## Volume per atom and density of states near the Fermi level of crystals of space group Immm

We calculate the volume per atom and density of states near the Fermi level of 9 crystals of space group Immm with PBEsol, running VASP 6.6.1, and collect the results in this table. The calculations do not produce the mean atomic mass. We compute it from the formula.

| crystal | volume per atom (Å³) | DOS within 0.2 eV of the Fermi level (states/eV per atom) | mean atomic mass (u) |
|---|---|---|---|
| ZrVSi2 | 15.3 | 0.56 | 50 |
| NiCuAu2Sn2 | 17.3 | 0.43 | 126 |
| Ti2TaN3 | 9.7 | 0.41 | 53 |
| InBi | 29.0 | 0.44 | 162 |
| Ni2W3 | 13.7 | 0.70 | 134 |
| Fe3Pd | 12.3 | 0.82 | 68 |
| Mn3C4 | 7.6 | 0.68 | 30 |
| Al3Pb2 | 22.5 | 0.43 | 99 |
| Sb2Se3 | 25.0 | 0.59 | 96 |

At 29.0 Å³, the volume per atom of InBi is the largest in the table. Mn3C4 sits at the other end with 7.6 Å³. The data show a tendency for the mean atomic mass to follow the volume per atom, so crystals with a larger volume per atom mostly show a higher mean atomic mass. Compare Sb2Se3 with Ni2W3: Sb2Se3 has a larger volume per atom (25.0 Å³ against 13.7 Å³), and still its mean atomic mass is lower (96 u against 134 u).